The following table covers 17 point defects in crystals that contain arsenic. The distance to the site's neighbours, change in volume per atom and substitution energy given there were calculated in UPET with PET-OMat-S.

```
crystal	crystal structure	defect	mean distance to neighbours (Å)	change in volume (%)	substitution energy (eV)
LiRh2As	Heusler	Ag-doped, cell of 32 atoms	2.6334	1.6	1.77
AlGa2As2P	P3m1	Sn-doped, cell of 24 atoms	2.5973	2.2	1.53
Ta2AsP	Imm2	Si-doped, cell of 36 atoms	2.5854	0.4	1.42
AlAs	NiAs type	Si-doped, cell of 72 atoms	2.6153	-0.1	1.18
Rh2As	antifluorite	Sn-doped, cell of 24 atoms	2.6133	2.2	0.99
Ga6Sb5As	Cm	Si-doped, cell of 36 atoms	2.6564	0.1	0.99
InHgAsSe	R3m	Cd-doped, cell of 28 atoms	2.6680	-0.2	0.59
Al4As3P	Pmm2	Te-doped, cell of 32 atoms	2.7062	1.4	0.54
GaInAsP	Pmm2	Sn-doped, −1% biaxial strain in the (001) plane, cell of 32 atoms	2.5973	0.2	0.54
Sr2As	I4/mmm	Bi-doped, cell of 30 atoms	3.5135	1.9	0.51
AlGa2As3	Imm2	Zn-doped, cell of 30 atoms	2.4732	-0.3	0.44
GaIn4As5	R3m	P-doped, cell of 40 atoms	2.5524	-0.6	0.13
Ga5InAs5P	P3m1	S-doped, cell of 36 atoms	2.5272	0.0	-0.12
AlInAs2	P-4m2	Ga-doped, cell of 32 atoms	2.5086	-1.3	-0.20
Ga2InAs3	Pmm2	Al-doped, cell of 24 atoms	2.4974	-0.2	-0.29
B2AsN	P-4m2	S-doped, cell of 32 atoms	1.9463	-1.2	-0.59
Na3AsS4	I-43m	Si-doped, cell of 32 atoms	2.1508	-0.7	-1.17
```

The distance to the site's neighbours and the change in volume per atom tend to rise together: crystals with a larger distance to the site's neighbours mostly show a larger change in volume per atom. This does not hold for Cd-doped InHgAsSe and Sn-doped AlGa2As2P. The distance to the site's neighbours of Cd-doped InHgAsSe is larger, at 2.6680 Å against 2.5973 Å, but its change in volume per atom is smaller, at -0.2 % against 2.2 %. All defects considered here are neutral. Their energies are given for atoms exchanged with the pure elements.